# A table of electron affinity, minimum direct gap and ionisation energy for films that contain bismuth

VASP 6.6.1 calculations at the HSE06 level supplied the electron affinity, minimum direct gap and ionisation energy of the 9 films that contain bismuth collected here. Before these calculations, the crystal structures were relaxed with LDA.

```
crystal           crystal structure                    film  electron affinity (eV)  minimum direct gap (eV)  ionisation energy (eV)
Al2BiAs(11-20)                  R3m                   8.4 Å                    3.79                    1.652                   5.001
BaBiClO2(100)                  Cmcm                  11.6 Å                    3.72                    3.054                   6.774
CuBiSeO(100)                 P4/nmm                   3.9 Å                    3.04                    1.391                   4.201
Ga4BiSbP2(11-20)                  –  8 Å, Bi at the surface                    3.51                    1.820                   4.912
BiSb(11-20)                     R3m                   8.8 Å                    4.18                    0.576                   4.498
BiSeI(010)                     Pnma                   6.3 Å                    4.04                    1.979                   5.893
Bi2Se3(100)                    Pnma                   5.8 Å                    4.23                    1.777                   5.764
Bi3SbTe5Se(010)                  Cm                   8.6 Å                    4.16                    0.910                   4.937
Zn2Ge2BiAs3(110)                  –  8 Å, Bi at the surface                    4.03                    1.167                   4.654
```

No other crystal in the table reaches the ionisation energy of BaBiClO2(100), 6.774 eV, and none falls below that of CuBiSeO(100), 4.201 eV. A larger minimum direct gap generally goes with a higher ionisation energy here, although individual crystals may not follow it. CuBiSeO(100) and Bi3SbTe5Se(010) do not fit the pattern. The minimum direct gap of CuBiSeO(100), 1.391 eV, is larger than that of Bi3SbTe5Se(010), 0.910 eV, but its ionisation energy is lower: 4.201 eV versus 4.937 eV. Ga4BiSbP2(11-20) and Al2BiAs(11-20) break the pattern as well. At 1.820 eV, Ga4BiSbP2(11-20) has the larger minimum direct gap of the two, compared with 1.652 eV for Al2BiAs(11-20), and its ionisation energy is nevertheless lower, at 4.912 eV against 5.001 eV.